A comparison of band gap, formation energy and density across crystals that contain cadmium

Calculations with PBE+D3(BJ) in VASP 6.6.1 provide the band gap, formation energy and density of 8 crystals that contain cadmium, which are set out in the table below.

```
crystal	structure	band gap (eV)	formation energy (eV/atom)	density (g/cm³)
Sr2CdCu2Bi2O8	I4/mmm	0.000	-1.43	7.40
Cd2Hg2TeS3	P3m1	0.000	-0.33	6.35
CdSnS3	R3m	0.000	-0.43	5.02
Cd3SeS2	P-3m1	0.000	-0.57	6.37
HgCdSe2	R3m	0.000	-0.35	6.72
CsRbCd2Br6	Fm-3m	0.796	-1.43	4.54
MgCdSnO3	P4mm	0.856	-1.50	5.95
ZnCdP2S6	C2	2.003	-0.51	3.51
```

- Looking across the table, the band gap is mostly smaller where the density is higher, even if this does not hold for every pair of crystals.
- MgCdSnO3 runs against this tendency: its density of 5.95 g/cm³ is higher than that of CdSnS3 (5.02 g/cm³), yet its band gap, 0.856 eV, is larger than the 0.000 eV found for CdSnS3.
- Of all the crystals listed, Sr2CdCu2Bi2O8 shows the highest density (7.40 g/cm³), while the lowest density belongs to ZnCdP2S6 (3.51 g/cm³).